To get a feel for how such data can be read, we start from a table of 6 point defects in crystals that contain thallium. Their density of states near the Fermi level and substitution energy were calculated with PBEsol in Quantum ESPRESSO.

| crystal | crystal structure | defect | DOS within 0.4 eV of the Fermi level (states/eV per atom) | substitution energy (eV) |
|---|---|---|---|---|
| NaIn2TlC2 | P-6m2 | Pb-doped, cell of 24 atoms | 0.277 | 0.307 |
| Li6Tl5Cd | P3m1 | Zn-doped, cell of 36 atoms | 0.322 | 0.384 |
| TlMo6Se8 | R-3 | Br-doped, cell of 30 atoms | 0.482 | -0.253 |
| LaTl3 | Cu3Au type | Cd-doped, cell of 32 atoms | 0.444 | 0.240 |
| Tl | hcp | In-doped, cell of 36 atoms | 0.432 | 0.052 |
| SrTl | P4/mmm | Ba-doped, +2.4% biaxial strain in the (001) plane, cell of 32 atoms | 0.589 | 0.063 |

As a rule of thumb for this table, a higher substitution energy mostly comes with a lower density of states near the Fermi level, even if not every pair of crystals follows it. We should not expect the rule to hold for every pair. For Zn-doped Li6Tl5Cd and Pb-doped NaIn2TlC2, the substitution energy values are 0.384 eV and 0.307 eV, so Zn-doped Li6Tl5Cd has the higher one, but the density of states near the Fermi level values are 0.322 states/eV per atom and 0.277 states/eV per atom, and the density of states near the Fermi level of Zn-doped Li6Tl5Cd is higher. Reading down the column, we find that the substitution energy is highest for Zn-doped Li6Tl5Cd, at 0.384 eV, and lowest for Br-doped TlMo6Se8, at -0.253 eV.

The defect energies shown are for neutral defects, with atoms exchanged with the pure elements.